## Results: ionisation energy and band gap of films with (001) faces that contain germanium

For 8 films with (001) faces that contain germanium, the ionisation energy and band gap were computed with PBEsol using VASP 6.6.1, and the results are collected in the following table.

| crystal | crystal structure | film | ionisation energy (eV) | band gap (eV) |
|---|---|---|---|---|
| MgGeO3(001) | C2/m | 18.7 Å | 6.4 | 2.5 |
| Mg3Ge2O5(001) | – | 10 Å, Ge at the surface | 5.1 | 1.9 |
| PbGeO3(001) | C2/m | 13.4 Å | 5.5 | 1.4 |
| SiGe4(001) | C2/m | 8.5 Å, H-capped | 4.8 | 1.3 |
| Si2Ge(001) | C2/m | 10.0 Å, H-capped | 4.9 | 1.2 |
| SiGe2H(001) | – | 10 Å, H-capped, H at the surface | 4.6 | 0.9 |
| GeSn(001) | Pmma | 6.2 Å, H-capped | 4.9 | 0.6 |
| GeTe(001) | rock salt | 6.4 Å | 4.7 | 0.4 |

The ionisation energies range from 4.6 eV for SiGe2H(001) to 6.4 eV for MgGeO3(001). The band gaps roughly follow the ionisation energies, with the larger band gaps found mostly among the crystals of higher ionisation energy. A counterexample is GeSn(001), whose ionisation energy (4.9 eV) is higher than that of SiGe4(001) (4.8 eV) but whose band gap (0.6 eV) is smaller than the value for SiGe4(001) (1.3 eV).